Crystals of space group Cm: mean nearest-neighbour distance and density

We calculated the mean nearest-neighbour distance and density of 14 crystals of space group Cm. The method was GFN1-xTB. The calculations ran in tblite. Note the difference between the columns. The mean atomic mass follows from the formula, not from the calculations.

```
crystal        mean atomic mass (u)  mean nearest-neighbour distance (Å)  density (g/cm³)
In4As3P                        89.4                                2.603             5.37
Si5Sn7                         80.9                                2.527             4.78
SiGe4Sn3                       84.3                                2.520             5.21
SiGe9                          68.2                                2.496             4.69
AlGa6Sb2As5                    76.0                                2.496             5.05
Si2GeSn                        61.9                                2.469             4.16
Si3Ge4Sn                       61.7                                2.466             4.24
Ga3As2P                        65.0                                2.463             4.60
Al2Ga6As7P                     64.2                                2.443             4.60
AlGaIn2As2P2                   67.3                                2.428             4.68
In5BP6                         64.2                                2.337             4.53
Si8GeSn2C5                     37.2                                2.032             3.93
ScAlGa6In4N12                  46.6                                2.010             5.60
ScGa2In3N6                     51.1                                1.994             6.43
```

The largest mean nearest-neighbour distance in the table belongs to In4As3P, at 2.603 Å. The smallest belongs to ScGa2In3N6, at 1.994 Å. As a rule, a higher mean atomic mass goes with a larger mean nearest-neighbour distance in this table. Not every pair follows the trend. For AlGaIn2As2P2, the mean atomic mass is 67.3 u and the mean nearest-neighbour distance is 2.428 Å. For Si2GeSn, they are 61.9 u and 2.469 Å. So AlGaIn2As2P2 has the higher mean atomic mass but the smaller mean nearest-neighbour distance. These calculations do not settle whether each crystal can be made. Several may exist only on paper.